**Mean nearest-neighbour distance, density and net spin moment per atom computed for a set of crystals that contain oxygen**

The table lists mean nearest-neighbour distance, density and net spin moment per atom for 12 crystals that contain oxygen, calculated with PBEsol in VASP 6.6.1. The mean atomic mass in the table comes from the formula of each crystal rather than from the calculations.

```
crystal                mean nearest-neighbour distance (Å)  density (g/cm³)  mean atomic mass (u)  net moment per atom (μB)
EuZrSO2 (P4/mmm)                                    2.3224              5.9                    61                      1.40
Ba2Mn2Sb2O (P6_3/mmc)                               2.5218              5.8                    92                      1.37
ZnFeO2 (P4/mmm)                                     2.1139              6.5                    38                      1.01
Sr2RuBiO6 (C2/m)                                    2.1013              6.8                    58                      0.30
Ba2AlRuO6 (Fm-3m)                                   2.1172              6.8                    50                      0.28
Nb2MoSnO8 (Immm)                                    2.0212              6.2                    44                      0.25
Ca2MnNiO6 (P4/mmm)                                  1.9844              4.7                    29                      0.25
CePO4 (P6_222)                                      1.6916              4.2                    39                      0.17
La2ScTiO6 (Pm)                                      2.0529              5.1                    47                      0.10
Y5Mo2O12 (C2/m)                                     2.1001              5.6                    44                      0.05
TiAlBi2O6 (I4mm)                                    1.9449              7.9                    59                      0.05
HfTi2NbO8 (P2)                                      1.9644              5.5                    41                      0.04
```

Of all the entries, Ba2Mn2Sb2O reaches the largest mean nearest-neighbour distance and CePO4 the smallest, with 2.5218 Å and 1.6916 Å respectively. There is a general tendency for a larger net spin moment per atom to go with a larger mean nearest-neighbour distance. A departure from this pattern is seen for Ca2MnNiO6 and Y5Mo2O12. Their net spin moments per atom are 0.25 μB and 0.05 μB, so Ca2MnNiO6 has the larger net spin moment per atom, but the mean nearest-neighbour distances are 1.9844 Å and 2.1001 Å, so the mean nearest-neighbour distance of Ca2MnNiO6 is smaller.